Exercise: comparing band gap and transverse speed of sound across crystals of space group I-42m

Here we look at 13 crystals of space group I-42m. Their band gap and transverse speed of sound were calculated with PBEsol, using Quantum ESPRESSO, and are collected in the table. Unlike the other columns, the mean atomic mass comes straight from the formula and not from the calculations.

```
crystal,band gap (eV),transverse speed of sound (km/s),mean atomic mass (u)
Li3VO4,4.095,3.7,16.97
Li3NbO8,2.484,3.0,20.14
CaLi2GeO4,4.248,3.6,23.82
B4AsP3,1.081,6.5,26.39
InB3P4,0.528,4.9,33.89
Al4AsP3,1.276,4.0,34.47
Li2ZnSnS4,1.746,2.4,40.78
MgZn2CdO4,0.806,2.5,41.43
Rb2KTaO8,3.212,1.7,43.25
Cs3NbO8,2.901,1.6,51.64
HfCu2HgS4,0.616,1.6,79.30
Cu2HgSiSe4,0.000,2.0,83.96
Cu2HgI4,0.558,1.2,119.33
```

On the whole, the mean atomic mass decreases as the transverse speed of sound increases. Not every pair follows this. Although B4AsP3 has a higher transverse speed of sound than Li3VO4 (6.5 km/s against 3.7 km/s), its mean atomic mass is higher (26.39 u against 16.97 u). We see the same departure from the trend for InB3P4 and Li3NbO8. Although InB3P4 has a higher transverse speed of sound than Li3NbO8 (4.9 km/s versus 3.0 km/s), its mean atomic mass (33.89 u) is higher than that of Li3NbO8 (20.14 u). The 3 crystals that contain phosphorus have a mean transverse speed of sound of 5.1 km/s. The others have a mean of 2.3 km/s. In this set, no crystal has a transverse speed of sound above that of B4AsP3 (6.5 km/s), and none has one below that of Cu2HgI4 (1.2 km/s).

Measured band gaps are usually larger than those obtained with PBEsol.